# Table of work function, mean nearest-neighbour distance and density of states near the Fermi level for films that contain calcium

The table lists the work function, mean nearest-neighbour distance and density of states near the Fermi level of 9 films that contain calcium, calculated with PBEsol in SIESTA 5.4.2.

```
crystal           crystal structure                     film  work function (eV)  mean nearest-neighbour distance (Å)  DOS within 0.2 eV of the Fermi level (states/eV per atom)
Ca3La2(110)                       –  10 Å, La at the surface                1.88                               3.7309                                                      2.205
Ca2La3(0001)                      –  15 Å, Ca at the surface                1.76                               3.6581                                                      2.112
SrCaLa2(11-20)                    –   8 Å, Ca at the surface                1.77                               3.6322                                                      1.858
Sr2Ca3(110)                       –  10 Å, Sr at the surface                1.15                               3.7645                                                      0.991
CaCo2SbAs(101)                    –   7 Å, Sb at the surface                4.39                               2.4337                                                      0.884
CaCo2SiAs(101)                    –   7 Å, Si at the surface                4.44                               2.3263                                                      0.787
CaCo2As2(101)                     –   7 Å, As at the surface                4.48                               2.3846                                                      0.673
Ca2Cu(010)                     Pnma                    4.1 Å                1.95                               2.6829                                                      0.595
CaYAl4Si4(11-20)                  –    8 Å, Y at the surface                3.77                               2.5959                                                      0.448
```

At the ends of the range of the work function stand CaCo2As2(101) (4.48 eV) and Sr2Ca3(110) (1.15 eV). The mean nearest-neighbour distance and the work function tend to move in opposite directions, a larger mean nearest-neighbour distance usually being accompanied by a smaller work function. An exception is seen for Ca3La2(110) and Ca2La3(0001): Ca3La2(110) has the larger mean nearest-neighbour distance of the two (3.7309 Å against 3.6581 Å), yet its work function is larger (1.88 eV against 1.76 eV). The 3 crystals that contain cobalt have a mean work function of 4.44 eV, the others one of 2.05 eV.